### The calculated mean nearest-neighbour distance, heat capacity at 300 K and Debye temperature of a set of crystals of space group R-3m

The table brings together 6 crystals of space group R-3m and their mean nearest-neighbour distance, heat capacity at 300 K and Debye temperature, every figure the result of a calculation with PBEsol, run in VASP.

\begin{tabular}{lrrr}
\hline
crystal & mean nearest-neighbour distance (Å) & isobaric heat capacity at 300 K (J/(K·mol of atoms)) & elastic Debye temperature (K) \\
\hline
HfV2B6 & 1.9412 & 16 & 894 \\
TaNb2B6 & 1.9977 & 17 & 796 \\
NaScS2 & 2.6419 & 23 & 443 \\
RbLuSe2 & 2.9539 & 25 & 222 \\
Sb & 2.9311 & 25 & 219 \\
Ba2AsCl & 3.2379 & 25 & 191 \\
\hline
\end{tabular}

For mean nearest-neighbour distance, Ba2AsCl sits at the upper end of the table with 3.2379 Å and HfV2B6 at the lower end with 1.9412 Å. A higher Debye temperature tends to go with a smaller mean nearest-neighbour distance in this table. The comparison of RbLuSe2 with Sb goes against the trend. With 222 K to 219 K, RbLuSe2 has the higher Debye temperature, but with 2.9539 Å to 2.9311 Å, its mean nearest-neighbour distance is the larger of the two.